Calculated formation energy and mean nearest-neighbour distance of crystals that contain ruthenium

For 7 crystals that contain ruthenium, we calculated the formation energy and mean nearest-neighbour distance with PBEsol, using VASP. The results are collected in the table below. The mean atomic mass needs no calculation, since it follows from the chemical formula alone.

| crystal | structure | formation energy (eV/atom) | mean nearest-neighbour distance (Å) | mean atomic mass (u) |
|---|---|---|---|---|
| CdNi2Ru | Heusler | 0.32 | 2.584 | 82.72 |
| Ru5Mo | P-3m1 | 0.03 | 2.645 | 100.22 |
| VRu2N3 | P-6 | −0.05 | 1.964 | 49.18 |
| Ru2P3 | P6_3/mmc | −0.14 | 2.352 | 59.01 |
| CrRu2Si | Heusler | −0.41 | 2.536 | 70.56 |
| Ir3RuO8 | R-3 | −0.90 | 1.982 | 67.14 |
| BaRuO3 | P6_3/mmc | −1.91 | 2.159 | 57.28 |

As a rule, though not without exceptions, the crystals with the larger mean nearest-neighbour distances also show the higher mean atomic masses. Compared with Ir3RuO8, Ru2P3 has a larger mean nearest-neighbour distance (2.352 Å versus 1.982 Å) but a mean atomic mass that is lower (59.01 u versus 67.14 u), contrary to the general tendency. The values of the mean nearest-neighbour distance span a range between VRu2N3, at 1.964 Å, and Ru5Mo, at 2.645 Å.